**Table of density of states near the Fermi level and work function for films that contain phosphorus**

The table below contains 16 films that contain phosphorus, together with their density of states near the Fermi level and work function as calculated in the unnamed plane-wave code with r2SCAN. The structures entering these calculations were taken from an earlier relaxation with PBEsol.

```
crystal          crystal structure                     film  DOS within 0.2 eV of the Fermi level (states/eV per atom)  work function (eV)
Ni5P8S2(001)                     –   14 Å, S at the surface                                                       0.35                 5.1
Si2As3P5(11-20)                  –   9 Å, Si at the surface                                                       0.49                 5.1
Ni2AsP(010)                   C2/m                    8.7 Å                                                       0.42                 4.9
Ge2As3P5(11-20)                  –   9 Å, Ge at the surface                                                       0.52                 4.9
Ni5P8Se2(001)                    –  14 Å, Se at the surface                                                       0.33                 4.8
Ni6Ge2P(10-10)               P-62m                   21.2 Å                                                       0.31                 4.8
TaWMoP3(010)                  Amm2                    4.9 Å                                                       0.53                 4.6
Mn2PtRuP2(100)              Pmn2_1                    3.6 Å                                                       0.45                 4.5
AlB2PN2(100)                  Imm2                    7.7 Å                                                       0.12                 4.5
Mn4P3Te(100)                     –  10 Å, Te at the surface                                                       0.38                 4.3
LuNi4P2(001)              P4_2/mnm                    8.9 Å                                                       0.71                 4.3
Mo3P2C(10-10)                  R32                    4.7 Å                                                       0.61                 4.3
NiBiP(100)                  Pca2_1                   12.0 Å                                                       0.36                 4.2
ZrVP(001)                     Pnma                    7.8 Å                                                       0.80                 3.8
MgNi2P(100)                   Pnma                   16.0 Å                                                       0.37                 3.4
LaIrP(110)                  I4_1md                    5.8 Å                                                       0.42                 3.2
```

Among these crystals, the density of states near the Fermi level of ZrVP(001) is the highest, at 0.80 states/eV per atom. That of AlB2PN2(100) is the lowest, at 0.12 states/eV per atom. Within this table, the density of states near the Fermi level and the work function appear to be unrelated.